Each row of the table is one of 7 crystals that contain tantalum, and the columns give its mean nearest-neighbour distance and formation energy. The numbers were calculated in Quantum ESPRESSO with rVV10.

| crystal | structure | mean nearest-neighbour distance (Å) | formation energy (eV/atom) |
|---|---|---|---|
| Ta2VN3 | P-6 | 2.07 | -1.106 |
| TaW7 | Im-3m | 2.78 | -0.052 |
| Ta2NbN3 | P-6 | 2.10 | -1.208 |
| TaWSe4 | P-3m1 | 2.60 | -0.582 |
| Ta3Al | Pm-3n | 2.69 | -0.100 |
| TaWTe4 | P-3m1 | 2.81 | -0.061 |
| Ta2WN3 | P-6 | 2.09 | -0.773 |

As a rule, the mean nearest-neighbour distance is larger where the formation energy is higher. This is a tendency, not a strict law. Ta2VN3 and Ta2NbN3 are an example where the tendency fails: the formation energy of Ta2VN3 is higher (-1.106 eV/atom against -1.208 eV/atom), and still its mean nearest-neighbour distance, 2.07 Å, is smaller than the 2.10 Å found for Ta2NbN3. The mean formation energy is -1.029 eV/atom among the 3 crystals that contain nitrogen and -0.199 eV/atom among the others.